**Numerical results for crystals that contain gadolinium: volume per atom, formation energy and net spin moment per atom**

Calculations with PBE+U in VASP gave the volume per atom, formation energy and net spin moment per atom of 11 crystals that contain gadolinium, which the table reports. The mean atomic mass requires no calculation. It is fixed by the formula.

| crystal | structure | mean atomic mass (u) | volume per atom (Å³) | formation energy (eV/atom) | net moment per atom (μB) |
|---|---|---|---|---|---|
| Gd2CuO4 | P2_1/c | 63 | 13.33 | −3.014 | 0.001 |
| GdY3Fe4O12 | Pm | 42 | 11.62 | −2.877 | 0.350 |
| Gd2Mn2O5 | Pbam | 56 | 14.38 | −2.876 | 0.000 |
| Gd3Au3Sb4 | I-43d | 155 | 25.07 | −0.826 | 0.000 |
| GdAl4Co | Pmma | 54 | 17.27 | −0.509 | 1.190 |
| Gd2Ga7Au | P4mm | 100 | 20.06 | −0.448 | 0.000 |
| GdRe4Si2 | P4_2/mnm | 137 | 16.30 | −0.443 | 1.013 |
| Gd2Ru4Ge5 | Cmcm | 98 | 19.36 | −0.402 | 0.000 |
| Gd2Ga12Pd | P4/nbm | 84 | 19.48 | −0.383 | 0.000 |
| GdIn6Au4 | Fddd | 149 | 23.99 | −0.303 | 0.000 |
| GdAu4C4 | P4_2/nnm | 110 | 19.31 | 0.592 | 0.831 |

- Ordering the crystals by mean atomic mass shows that the volume per atom is generally larger where the mean atomic mass is higher.
- Compared with Gd2Ga12Pd, GdRe4Si2 has a higher mean atomic mass (137 u against 84 u) but a volume per atom that is smaller (16.30 Å³ against 19.48 Å³). This pair runs against the tendency.
- The comparison of Gd2CuO4 with GdAl4Co gives a further exception. Although the mean atomic mass of Gd2CuO4 is higher (63 u against 54 u), its volume per atom is smaller than that of GdAl4Co (13.33 Å³ against 17.27 Å³).